Table of density and volume per atom for crystals that contain nickel

Calculations with PBEsol+D4 in VASP 6.6.1 gave density and volume per atom for 9 crystals that contain nickel. The table collects the results. No calculation enters the mean atomic mass. It is fixed by the composition.

\begin{tabular}{lrrrr}
\hline
crystal & structure & mean atomic mass (u) & density (g/cm³) & volume per atom (Å³) \\
\hline
NiO & rock salt & 37.3 & 7.19 & 8.62 \\
NiSi2 & fluorite & 38.3 & 4.95 & 12.85 \\
AlNi & CsCl type & 42.8 & 6.18 & 11.51 \\
AlNi & Cmmm & 42.8 & 6.17 & 11.52 \\
Ni2Si & Pnma & 48.5 & 7.72 & 10.43 \\
Ni2Si & P6\_3/mmc & 48.5 & 7.71 & 10.44 \\
AlNi3 & Cu3Au type & 50.8 & 7.87 & 10.71 \\
CaNi2 & cubic Laves & 52.5 & 6.02 & 14.48 \\
NiSb & zinc blende & 90.2 & 6.84 & 21.90 \\
\hline
\end{tabular}

The volume per atom ranges from 8.62 Å³ for NiO to 21.90 Å³ for NiSb. Crystals with a larger volume per atom mostly have a lower density. The rule has exceptions.

Compare AlNi3 with NiO. The volume per atom of AlNi3 is larger: 10.71 Å³ against 8.62 Å³. The density of AlNi3 is higher: 7.87 g/cm³ against 7.19 g/cm³. The atoms of AlNi3 weigh 50.8 u on average. Those of NiO weigh 37.3 u. This is why AlNi3 is denser, even with more room per atom. Density is the mean atomic mass divided by the volume per atom. NiSb and NiSi2 form another exception. NiSb has the larger volume per atom of the two, at 21.90 Å³ against 12.85 Å³. Its density, however, is higher than that of NiSi2, at 6.84 g/cm³ against 4.95 g/cm³. Density is mean atomic mass over volume per atom. For NiSb the volume per atom is larger than for NiSi2. Its mean atomic mass is also larger, 90.2 u against 38.3 u. The heavier atoms make NiSb the denser of the two.